Included here are 9 point defects in crystals that contain iron, each with its density of states near the Fermi level, distance to the site's neighbours and maximum atomic spin moment. The calculations were carried out in the unnamed code at the PBE level.

| crystal | crystal structure | defect | DOS within 0.4 eV of the Fermi level (states/eV per atom) | mean distance to neighbours (Å) | max. spin moment of an atom (μB) |
|---|---|---|---|---|---|
| FeReAs | P-62m | P-doped, cell of 27 atoms | 0.78 | 2.159 | 0.4 |
| Mn6FeCu | Pm-3 | 16.7% Hf | 1.33 | 2.711 | 1.2 |
| FeB | Pnma | 6.25% Co | 0.77 | 2.121 | 1.4 |
| Fe3P | I-4 | 25% S | 0.91 | 2.314 | 2.3 |
| FeCo | C2/m | 12.5% Ni | 0.85 | 2.478 | 2.7 |
| Fe3Co4Ni5 | Pmmm | 20% Ga | 0.92 | 2.561 | 2.7 |
| Fe2Co3Ni3 | Pmmm | 8.33% Mn | 0.93 | 2.539 | 2.9 |
| FeCo6Pt7 | P4/mmm | 14.3% Pb | 1.22 | 2.888 | 3.1 |
| Fe2Ni3 | R-3m | 8.33% Mn | 1.13 | 2.530 | 3.2 |

As a rule, though not without exception, a larger distance to the site's neighbours is accompanied by a higher density of states near the Fermi level in this set. The trend does not hold for Fe3Co4Ni5 with 20% Ga and Fe2Ni3 with 8.33% Mn. Although Fe3Co4Ni5 with 20% Ga has the larger distance to the site's neighbours of the two (2.561 Å versus 2.530 Å), its density of states near the Fermi level of 0.92 states/eV per atom is lower than that of Fe2Ni3 with 8.33% Mn (1.13 states/eV per atom). At 2.888 Å, the distance to the site's neighbours of FeCo6Pt7 with 14.3% Pb is the largest in the table, whereas that of FeB with 6.25% Co, at 2.121 Å, is the smallest.